## Table of band gap, electron affinity and mean nearest-neighbour distance for films with (110) faces that contain arsenic

The table lists the band gap, electron affinity and mean nearest-neighbour distance of 8 films with (110) faces that contain arsenic, as calculated with PBE in the unnamed plane-wave code.

```
crystal	crystal structure	film	band gap (eV)	electron affinity (eV)	mean nearest-neighbour distance (Å)
AlAs(110)	zinc blende	4.1 Å	1.939	3.7	2.411
GaAs(110)	zinc blende	8.1 Å	1.080	3.9	2.468
Ga2SbAs(110)	–	9 Å, As at the surface	0.601	3.9	2.546
In2AsP(110)	I-42d	12.9 Å	0.731	4.3	2.590
InAs(110)	zinc blende	6.6 Å	0.552	4.4	2.668
In3As2P(110)	–	13 Å, P at the surface	0.490	4.5	2.622
BAs(110)	zinc blende	20.4 Å	0.313	4.8	2.065
B7As2P5(110)	–	11 Å, As at the surface	0.331	4.9	1.947
```

Among the listed crystals, the band gap is largest for AlAs(110), at 1.939 eV, and smallest for BAs(110), at 0.313 eV. In general, the electron affinity is smaller where the band gap is larger. This does not hold for every pair. In2AsP(110) has a larger band gap than Ga2SbAs(110) (0.731 eV against 0.601 eV), but a larger electron affinity (4.3 eV against 3.9 eV).